**Work function and density of states near the Fermi level across films with (100) faces**

Below are 8 films with (100) faces with their work function and density of states near the Fermi level, each calculated with LDA using SIESTA 5.4.2. Structure relaxation was done separately, with PBEsol.

| crystal | crystal structure | film | work function (eV) | DOS within 0.2 eV of the Fermi level (states/eV per atom) |
|---|---|---|---|---|
| WSiO4(100) | Cmmm | 12.7 Å | 5.69 | 0.1 |
| Ba2CoAg2Se2O2(100) | I4/mmm | 6.0 Å | 3.61 | 0.4 |
| BaNi2AsP(100) | I4mm | 4.0 Å | 4.55 | 0.5 |
| ScVSn2(100) | Pmn2_1 | 6.4 Å | 3.69 | 0.7 |
| SrSnP(100) | P4/nmm | 8.6 Å | 3.20 | 0.4 |
| AuRhPb4(100) | I422 | 10.4 Å | 3.96 | 0.6 |
| NiRhAs(100) | P4/nmm | 7.1 Å | 4.83 | 0.6 |
| NiPdSiGe(100) | Pmn2_1 | 3.4 Å | 4.81 | 0.5 |

Knowing the work function of a crystal in this table says little about its density of states near the Fermi level. The work function is largest for WSiO4(100) (5.69 eV) and smallest for SrSnP(100) (3.20 eV).